**Computed mean nearest-neighbour distance and surface energy for films with (110) faces that contain germanium**

For 15 films with (110) faces that contain germanium we calculated the mean nearest-neighbour distance and surface energy with PET-OMAD-S, using UPET 0.3.1. The results are collected in the table below.

| crystal | crystal structure | film | mean nearest-neighbour distance (Å) | surface energy (J/m²) |
|---|---|---|---|---|
| HfGeTe4(110) | Cmc2_1 | 3.8 Å | 2.686 | 0.46 |
| MoGe2(110) | I4/mmm | 7.1 Å | 2.618 | 1.66 |
| LiGe(110) | I4_1/a | 3.5 Å | 2.597 | 0.59 |
| MoSiGe(110) | I4mm | 6.9 Å | 2.573 | 1.91 |
| LiPd2Ge(110) | Heusler | 4.2 Å | 2.564 | 0.92 |
| RuGe(110) | CsCl type | 17.0 Å | 2.546 | 1.33 |
| AlGeAsSe(110) | P4/mmm | 5.5 Å | 2.537 | 0.25 |
| TiPtGe(110) | half-Heusler | 8.3 Å | 2.505 | 2.01 |
| VWSi2Ge2(110) | P4/mmm | 4.6 Å | 2.497 | 1.81 |
| PdPtSiGe(110) | Pmc2_1 | 9.3 Å | 2.438 | 1.11 |
| CaBe2Ge2(110) | P4/nmm | 4.0 Å | 2.378 | 0.97 |
| GeS2(110) | I-42d | 7.9 Å | 2.155 | 0.57 |
| V3GeN(110) | Cmcm | 11.5 Å | 2.044 | 2.34 |
| GeO2(110) | rutile | 12.5 Å | 1.848 | 1.02 |
| In2Ge2O7(110) | C2/m | 15.9 Å | 1.826 | 0.97 |

The mean nearest-neighbour distance spans a range from 1.826 Å for In2Ge2O7(110) up to 2.686 Å for HfGeTe4(110). There is no clear connection here between surface energy and mean nearest-neighbour distance.